### Crystals that contain sodium: band gaps

For 11 crystals that contain sodium I ran WC calculations in Elk 10.4.9. The table gives the resulting band gaps. The geometries come from an earlier PBE relaxation. I took the mean atomic mass from the formula, not from the calculations.

```
crystal	structure	mean atomic mass (u)	band gap (eV)
NaCuCl2	P4/mmm	39.4	0.2
NaMgAs	P4/nmm	40.7	0.9
NaLiTa2O4	P-3m1	57.0	1.5
Na3CuBr4	P-43m	56.5	1.7
Na3CuI4	P-43m	80.0	2.1
NaNbO3	R3m	32.8	2.4
Na3SI	Pm-3m	45.6	2.4
NaLiS	half-Heusler	20.7	2.9
NaBr	rock salt	51.4	4.0
Na4BrCl3	I4/mmm	34.8	4.6
Na2WO4	spinel	42.0	4.8
```

The band gap ranges from 0.2 eV for NaCuCl2 to 4.8 eV for Na2WO4. The mean atomic mass and the band gap show no clear connection here. The 3 crystals that contain copper have a mean band gap of 1.3 eV. The others average 2.9 eV.